Here are 13 crystals that contain calcium with their effective electron mass and minimum direct gap. The values come from PBE calculations run in SIESTA 5.4.2. All structures come from an earlier relaxation with r2SCAN. Mean atomic mass is listed for reference. It follows from the formula.

| crystal | mean atomic mass (u) | electron mass (mₑ) | minimum direct gap (eV) |
|---|---|---|---|
| BaCaHf2O6 (I-42m) | 63.04 | 0.812 | 4.117 |
| SrCaHf2O6 (I-42m) | 58.07 | 0.792 | 4.221 |
| SrCaHf2O6 (P4/mmm) | 58.07 | 0.485 | 4.007 |
| Ba4CaSn5O15 (P4/mmm) | 56.92 | 0.152 | 1.275 |
| CsCa4AsO3 (P-6m2) | 46.24 | 0.370 | 2.006 |
| SrCaSn2O6 (P4/mmm) | 46.11 | 0.202 | 2.279 |
| BaCaZr2O6 (P4/mmm) | 45.59 | 0.497 | 3.497 |
| RbCa4AsO3 (P-6m2) | 40.97 | 0.376 | 1.832 |
| SrCaZr2O6 (P4/mmm) | 40.61 | 0.499 | 3.593 |
| KCa4AsO3 (P-6m2) | 35.81 | 0.395 | 1.680 |
| NaCa4AsO3 (P-6m2) | 34.02 | 0.335 | 1.097 |
| SrCaTi2O6 (P4/mmm) | 31.94 | 0.544 | 2.148 |
| Ca2TiSiO6 (Fm-3m) | 25.21 | 0.977 | 2.467 |

Of all the crystals here, NaCa4AsO3 has the smallest minimum direct gap, 1.097 eV, and SrCaHf2O6 (I-42m) the largest, 4.221 eV. Crystals with a larger minimum direct gap mostly have a larger effective electron mass as well, though not in every case.

Compare SrCaSn2O6 and KCa4AsO3: SrCaSn2O6 has a minimum direct gap of 2.279 eV and KCa4AsO3 one of 1.680 eV, so SrCaSn2O6 has the larger minimum direct gap. Its effective electron mass is smaller, though: 0.202 mₑ for SrCaSn2O6, 0.395 mₑ for KCa4AsO3. SrCaHf2O6 (P4/mmm) and SrCaTi2O6 are another exception: SrCaHf2O6 (P4/mmm) has the larger minimum direct gap (4.007 eV against 2.148 eV), yet its effective electron mass is smaller (0.485 mₑ against 0.544 mₑ). Going down the group in NaCa4AsO3 1.097 eV, KCa4AsO3 1.680 eV, RbCa4AsO3 1.832 eV, CsCa4AsO3 2.006 eV, the minimum direct gap rises at each step. Averaged over the 3 crystals that contain hafnium, the minimum direct gap is 4.115 eV. For the rest it is 2.187 eV.